Results for crystals of three elements: mean nearest-neighbour distance and density

This table holds calculated mean nearest-neighbour distance and density for 8 crystals of three elements, obtained with PBEsol in Quantum ESPRESSO 7.5. Unlike the other columns, the mean atomic mass was fixed by the formula alone.

```
crystal          structure  mean nearest-neighbour distance (Å)  density (g/cm³)  mean atomic mass (u)
KNbO3                 C2/m                               2.0850              3.8                  36.0
Al10WMo               P312                               2.7341              5.0                  45.8
Ta2Al3C4          P6_3/mmc                               2.0479              8.2                  54.5
MnCr2As3             P-3m1                               2.4770              7.0                  63.9
BaHfS3    cubic perovskite                               2.6824              5.6                  82.4
Zn2CdSb2             P-42m                               2.7366              6.2                  97.3
Hg2SeS               P-4m2                               2.5814              7.8                 128.1
TaNb3Bi4              Pmm2                               2.8549             12.0                 161.9
```

On the whole, the density rose with the mean atomic mass, though not in every case. A counterexample was Zn2CdSb2 compared with Ta2Al3C4. Its mean atomic mass of 97.3 u exceeded the 54.5 u of Ta2Al3C4, but its density of 6.2 g/cm³ was lower than the 8.2 g/cm³ of Ta2Al3C4.

The volume per atom was 26.07 Å³ for Zn2CdSb2 and 11.05 Å³ for Ta2Al3C4. That difference explained why Zn2CdSb2 was the less dense one even though its atoms were heavier. TaNb3Bi4 had the highest density, 12.0 g/cm³, and KNbO3 the lowest, 3.8 g/cm³.